Lattice parameter a and lattice parameter b for a set of crystals of space group Pmmm

Using VASP with optB86b-vdW, the lattice parameter a and lattice parameter b were calculated for 8 crystals of space group Pmmm, and the table below gives the values. Unlike the other columns, the mean atomic mass is not calculated but follows directly from the formula.

```
crystal     mean atomic mass (u)  a (Å)   b (Å)
NiPdPtRu                   115.3  3.789  3.7934
CoNiPdPt                   104.8  3.605  3.7885
NiCuPdSn                    86.8  3.762  3.8009
HfTiSiGe                    81.8  3.792  4.7033
Zn2NiPd                     74.0  2.805  3.3027
VNi4Mo                      63.6  2.566  3.5855
ZrTi2TaSi4                  60.0  3.668  4.5127
Ti3TaSi4                    54.6  3.579  4.3838
```

The lattice parameter a spans from 2.566 Å for VNi4Mo up to 3.792 Å for HfTiSiGe. A tendency can be seen for the lattice parameter a to be larger in crystals whose lattice parameter b is larger. Compared with NiPdPtRu, ZrTi2TaSi4 has the larger lattice parameter b (4.5127 Å against 3.7934 Å). Even so, its lattice parameter a is smaller: 3.668 Å against 3.789 Å.